Bulk modulus and Young's modulus, calculated with SevenNet-0 in SevenNet, for 10 crystals that contain gallium. Values are below.

| crystal | bulk modulus (GPa) | Young's modulus (GPa) |
|---|---|---|
| AlGaAu (half-Heusler) | 83 | 28.8 |
| AlGaIn2Se6 (Cm) | 43 | 38.8 |
| AlGaSbAs (R3m) | 49 | 53.2 |
| Al3GaSe6 (Cm) | 53 | 58.9 |
| Ti3Al2Ga (C2/m) | 116 | 72.9 |
| AlGa2As3 (Cm) | 61 | 74.6 |
| Zn2Ga2CdGeO8 (Cm) | 148 | 99.9 |
| Cr2GaAuO4 (C2/m) | 113 | 119.5 |
| Ti4Ga2FeCo5 (Amm2) | 171 | 120.4 |
| Y3GaN4 (R-3m) | 156 | 120.7 |

Bulk modulus and Young's modulus tend to rise together here. There are exceptions. One case that does not fit: AlGaAu against AlGaSbAs. The bulk modulus of AlGaAu is higher (83 GPa against 49 GPa). Its Young's modulus is lower (28.8 GPa against 53.2 GPa). The 6 crystals that contain aluminium average 68 GPa in bulk modulus. The others average 147 GPa.